Using UPET 0.3.1 and the PET-OMat-S method, we computed the volume per atom and shear modulus for 13 crystals that contain tellurium, and the table gathers them in one place. The mean atomic mass was not computed in the calculations but derived from the formula.

```
crystal	mean atomic mass (u)	volume per atom (Å³)	shear modulus (GPa)
ZnHg4Te3S2 (R3m)	131.47	31.357	15.2
ZnCdHgTe3 (Imm2)	126.86	34.146	15.6
Sc4Te3 (R-3m)	80.37	26.122	26.4
Be2HgTe2S (P3m1)	84.31	23.721	16.3
Zn2Cd2Te3Se (P3m1)	102.17	31.380	15.7
Pb4TeSe2S (R3m)	143.30	30.536	21.9
MgCdHg2Te3S (Aem2)	119.09	33.282	13.3
Mn2TeSe (P-6m2)	79.11	21.209	20.9
ScTaGe2Te2 (P4mm)	104.39	21.083	53.3
ZnCu2SnTeSe2S (P1)	78.60	24.203	23.6
AlAgTeSe (Cc)	85.36	28.253	16.6
Hg3Te2Se (Imm2)	155.99	34.824	14.6
Ga2HgTe4 (I-4)	121.49	33.846	15.3
```

Crystals with a higher shear modulus tend to have a smaller volume per atom. One exception is Sc4Te3. Its shear modulus of 26.4 GPa is higher than the 20.9 GPa of Mn2TeSe, but its volume per atom, at 26.122 Å³, is larger than that of Mn2TeSe, at 21.209 Å³. The 6 crystals that contain mercury have a mean shear modulus of 15.1 GPa, while the rest average 25.5 GPa. No crystal here exceeds ScTaGe2Te2 in shear modulus, which reaches 53.3 GPa, and none falls below MgCdHg2Te3S, at 13.3 GPa.